The following table contains calculated minimum optical phonon frequency, volume per atom and maximum zone-centre phonon frequency without LO shift for 8 crystals of three elements. The calculations were done with PET-OMAD-S in UPET. Note on the mean atomic mass: it follows from the formula and does not depend on the calculations.

```
crystal            mean atomic mass (u)  min. optical phonon at Γ (cm⁻¹)  volume per atom (Å³)  max. phonon at Γ, no LO shift (cm⁻¹)
Si7PbC8 (F-43m)                      31                           121.93                11.207                                 814.8
SrW2O6 (P-31m)                       61                          -123.16                13.963                                 635.2
ZrHfN2 (P4/mmm)                      74                           171.99                11.566                                 524.0
ScNi2Si2 (I4/mmm)                    44                           165.44                13.555                                 478.4
LaOF (R-3m)                          58                           111.15                16.337                                 395.2
PtMoSi (I4mm)                       106                           104.44                14.101                                 327.0
Ba2NCl (R-3m)                        81                            63.84                27.000                                 306.9
Ga2InAs3 (Imm2)                      80                            53.34                24.457                                 251.9
```

Crystals with a larger volume per atom tend to have a lower maximum zone-centre phonon frequency without LO shift, although the trend is not without exceptions. For SrW2O6 and ZrHfN2, the trend is reversed: SrW2O6 has the larger volume per atom of the two (13.963 Å³ and 11.566 Å³), but the maximum zone-centre phonon frequency without LO shift of SrW2O6 (635.2 cm⁻¹) is higher than that of ZrHfN2 (524.0 cm⁻¹). I find a mean volume per atom of 12.954 Å³ for the 3 crystals that contain silicon, and 18.665 Å³ for the rest.

Following common practice, I report imaginary phonon frequencies as negative numbers in the table. Any such value indicates that the structure is not stable in this form.